**Table of point defects in crystals that contain zinc with their computed maximum gap near the Fermi level, distance to the site's neighbours and change in volume per atom**

For 9 point defects in crystals that contain zinc we calculated the maximum gap near the Fermi level, distance to the site's neighbours and change in volume per atom with PBEsol in the unnamed code, and the table collects the results.

| crystal | crystal structure | defect | max. gap near the Fermi level (eV) | mean distance to neighbours (Å) | change in volume (%) |
|---|---|---|---|---|---|
| MgZn6CdO8 | Cm | 16.7% Al | 0.879 | 1.82 | -0.35 |
| ZnO | wurtzite | 4.17% N | 0.567 | 1.92 | -0.07 |
| Zn2GaCuS4 | I-42m | Al-doped, cell of 32 atoms | 1.210 | 2.29 | 1.41 |
| ZnGeP2 | I-42d | Cd-doped, cell of 40 atoms | 1.092 | 2.49 | 1.20 |
| Zn3Al2Se6 | R3 | Cd-doped, cell of 44 atoms | 1.752 | 2.61 | 0.14 |
| ZnS | P6_3mc | 6.25% Sn | 0.722 | 2.67 | 3.32 |
| Zn2TeSe | P3m1 | Br-doped, cell of 36 atoms | 0.617 | 2.70 | 0.55 |
| ZnTe | zinc blende | 12.5% Cd | 1.081 | 2.75 | 2.71 |
| ZnCd2Te3 | Imm2 | Sb-doped, cell of 30 atoms | 0.951 | 2.98 | 2.67 |

Of all the crystals here, ZnS with 6.25% Sn has the largest change in volume per atom, at 3.32 %, and MgZn6CdO8 with 16.7% Al has the smallest, at -0.35 %. As a rough pattern, crystals with a larger change in volume per atom also tend to have a larger distance to the site's neighbours, though not every pair follows it.

Al-doped Zn2GaCuS4 and Cd-doped Zn3Al2Se6 go against the trend. Al-doped Zn2GaCuS4 has the larger change in volume per atom of the two (1.41 % versus 0.14 %), but its distance to the site's neighbours of 2.29 Å is smaller than the 2.61 Å we get for Cd-doped Zn3Al2Se6. There is a further exception when you compare ZnS with 6.25% Sn with Sb-doped ZnCd2Te3. The change in volume per atom of ZnS with 6.25% Sn is larger (3.32 % versus 2.67 %). Its distance to the site's neighbours is nevertheless smaller, 2.67 Å against 2.98 Å for Sb-doped ZnCd2Te3.